**Volume per atom, density and maximum atomic spin moment for a set of crystals that contain oxygen**

Calculated with PBEsol in VASP, the volume per atom, density and maximum atomic spin moment of 9 crystals that contain oxygen are summarized in the following table. The mean atomic mass is not a calculated quantity but follows directly from the chemical formula.

```
crystal     structure  mean atomic mass (u)  volume per atom (Å³)  density (g/cm³)  max. spin moment of an atom (μB)
SrRu2PbO6       I-42m                 59.30                  12.0              8.2                               1.0
MnFe2BiO6          R3                 47.16                  11.3              6.9                               3.8
Li4TaRh3O8       R-3m                 40.34                   9.6              7.0                               0.5
NbV2MoO8         Cmmm                 34.89                  10.5              5.5                               1.3
NbVO4          I4_1md                 34.64                  10.8              5.3                               1.6
CrSeO4           C2/c                 32.49                  15.4              3.5                               3.5
LaFe3B4O12        R32                 27.08                  10.2              4.4                               4.1
FePO4          P6_422                 25.14                  16.1              2.6                               4.0
Li2MnO2F           Cc                 19.97                   8.7              3.8                               3.6
```

Of all entries, LaFe3B4O12 has the largest maximum atomic spin moment (4.1 μB) and Li4TaRh3O8 the smallest (0.5 μB). There is a clear tendency for the density to be lower in crystals whose maximum atomic spin moment is larger. For MnFe2BiO6 and NbVO4, the trend does not hold: the maximum atomic spin moment is 3.8 μB for MnFe2BiO6 and 1.6 μB for NbVO4, whereas the density is 6.9 g/cm³ and 5.3 g/cm³, respectively, so the density of MnFe2BiO6 is higher.